Crystals that contain magnesium: band gaps

The table gives band gaps of 17 crystals that contain magnesium. These are calculated values, obtained with revPBE in Quantum ESPRESSO. The crystal structures were relaxed beforehand with PBE. Note on the mass column: it is taken from the formula and was not calculated.

```
crystal     structure  mean atomic mass (u)  band gap (eV)
MgO         rock salt                  20.2          4.659
MgAl2O4           R3m                  20.3          4.533
Li2MgSi2O6        R-3                  17.3          3.595
MgZnW2O8           P2                  48.8          3.145
MgZn2S3          P3m1                  41.9          2.394
Mg4Te3Se         P3m1                  69.9          2.096
Mg2Zn4SeS5       P3m1                  45.8          1.903
MgZnO2           P3m1                  30.4          1.864
MgCdSn2O6          R3                  47.0          1.712
MgCr2O4      I4_1/amd                  27.5          1.514
MgZn2O3          P3m1                  33.8          1.467
MgCdSn2O6          Cm                  47.0          1.354
Mg2Hg4SeS5       P3m1                  90.9          0.181
MgCr4O8         F-43m                  27.7          0.000
MgMn4O8         F-43m                  28.6          0.000
MgZn4O8         F-43m                  31.8          0.000
MgV4O8          F-43m                  27.4          0.000
```

Knowing the mean atomic mass of a crystal in this table does not help predict its band gap.